# Distance to the site's neighbours and substitution energy of boron-doped crystals

Table 1 lists the distance to the site's neighbours and substitution energy of 19 boron-doped crystals. I calculated all values with r2SCAN+rVV10 in the unnamed plane-wave code.

```
crystal    crystal structure                                                             defect  mean distance to neighbours (Å)  substitution energy (eV)
SnS2                  P6_3mc                                          B-doped, cell of 24 atoms                            2.707                     2.881
SnSe2              CdI2 type                                          B-doped, cell of 27 atoms                            2.532                     2.732
Y4HfN5                  I4/m                                          B-doped, cell of 30 atoms                            2.424                     4.178
Ta4NbC4                 I4/m                                          B-doped, cell of 36 atoms                            2.229                     0.303
GeSn6C5                 P3m1                                          B-doped, cell of 36 atoms                            2.222                    -1.069
NbMo3C2N2               P3m1                                          B-doped, cell of 32 atoms                            2.217                     0.340
Ge2Sb2Te5              P-3m1                                          B-doped, cell of 36 atoms                            2.203                     2.095
WN                   WC type                                          B-doped, cell of 36 atoms                            2.194                    -1.350
LiTaO3                   R3c                                          B-doped, cell of 40 atoms                            2.149                     4.484
Nb2Si3C5                P3m1                                          B-doped, cell of 40 atoms                            2.082                     0.987
GaP              zinc blende                                          B-doped, cell of 54 atoms                            2.079                     1.326
Si7C                    C2/m                                          B-doped, cell of 32 atoms                            2.078                    -0.688
InP              zinc blende                                          B-doped, cell of 32 atoms                            2.064                     1.411
Co3CuN                 Pm-3m                                          B-doped, cell of 40 atoms                            1.879                     1.203
W2N3                P6_3/mmc                                          B-doped, cell of 40 atoms                            1.544                    -4.125
C                   P6_3/mmc  B-doped, +3% biaxial strain in the (0001) plane, cell of 48 atoms                            1.539                     0.321
Mg2SiO4                P-3m1                                          B-doped, cell of 42 atoms                            1.494                     4.200
In2Si2O7                C2/m                                          B-doped, cell of 44 atoms                            1.480                     4.305
BaO2                  I4/mmm                                          B-doped, cell of 24 atoms                            1.293                     3.201
```

Knowing the substitution energy of a crystal here gives no clear indication of its distance to the site's neighbours. Defect energies are for neutral defects, with atoms taken from or returned to the pure elements.